The table below lists the maximum zone-centre phonon frequency without LO shift, minimum optical phonon frequency and density of 13 crystals that contain tungsten. I calculated all values with PET-OMAD-S in UPET.

| crystal | max. phonon at Γ, no LO shift (cm⁻¹) | min. optical phonon at Γ (cm⁻¹) | density (g/cm³) |
|---|---|---|---|
| NbWO5 (I4mm) | 964.6 | −174 | 4.623 |
| CuW2O6 (Fm-3m) | 990.6 | −163 | 7.778 |
| Ti2CuW3 (C2) | 290.9 | 35 | 12.890 |
| TaWAs4 (Cmmm) | 227.2 | 48 | 11.445 |
| Ta3W2 (Fmmm) | 186.9 | 50 | 17.981 |
| TaWGe (P3m1) | 224.0 | 58 | 14.280 |
| TaWGe (P4/nmm) | 249.9 | 65 | 15.014 |
| WN (wurtzite) | 784.2 | 91 | 14.293 |
| VW3Si6Ge2 (C2/m) | 397.9 | 104 | 9.343 |
| Zr3WSi2 (Fmm2) | 374.1 | 107 | 8.165 |
| WMo3N4 (P-6m2) | 639.1 | 113 | 11.085 |
| Nb2WCN2 (P3m1) | 708.8 | 144 | 10.708 |
| V3WSi2 (Fmm2) | 520.6 | 149 | 8.208 |

The density and the maximum zone-centre phonon frequency without LO shift largely move against each other: the higher the one, the lower the other, as a rule. The rule does not hold for WN compared with Zr3WSi2. Its density is higher (14.293 g/cm³ versus 8.165 g/cm³), but its maximum zone-centre phonon frequency without LO shift is higher (784.2 cm⁻¹ versus 374.1 cm⁻¹). Nearly equal densities need not mean similar maximum zone-centre phonon frequencies without LO shift. TaWGe (P3m1) has 14.280 g/cm³ and 224.0 cm⁻¹, WN has 14.293 g/cm³ and 784.2 cm⁻¹. The 4 crystals that contain tantalum have a mean maximum zone-centre phonon frequency without LO shift of 222.0 cm⁻¹, the others one of 630.1 cm⁻¹. I list imaginary frequencies as negative numbers in the table. Wherever one appears, the structure is not stable as it stands.